Calculated estimated Vickers hardness, transverse speed of sound and longitudinal speed of sound of crystals of two elements

Using the unnamed code with LDA, we computed the estimated Vickers hardness, transverse speed of sound and longitudinal speed of sound for a set of 7 crystals of two elements, listed in the table that follows.

| crystal | estimated Vickers hardness (GPa) | transverse speed of sound (km/s) | longitudinal speed of sound (km/s) |
|---|---|---|---|
| Si3Ge (P2/m) | 9 | 4.35 | 7.3 |
| Si7Ge3 (Cm) | 9 | 4.23 | 7.1 |
| AlAs (wurtzite) | 6 | 3.24 | 5.8 |
| GaAs (wurtzite) | 7 | 2.88 | 5.0 |
| InP (wurtzite) | 5 | 2.61 | 4.9 |
| InAs (wurtzite) | 4 | 2.18 | 4.1 |
| GeSn3 (P2/m) | 4 | 2.09 | 3.8 |

Crystals with a higher transverse speed of sound mostly have a higher estimated Vickers hardness as well, though the trend is not strict. Not every crystal fits, though. AlAs has a transverse speed of sound of 3.24 km/s against 2.88 km/s for GaAs, but its estimated Vickers hardness, at 6 GPa, is lower than the 7 GPa of GaAs.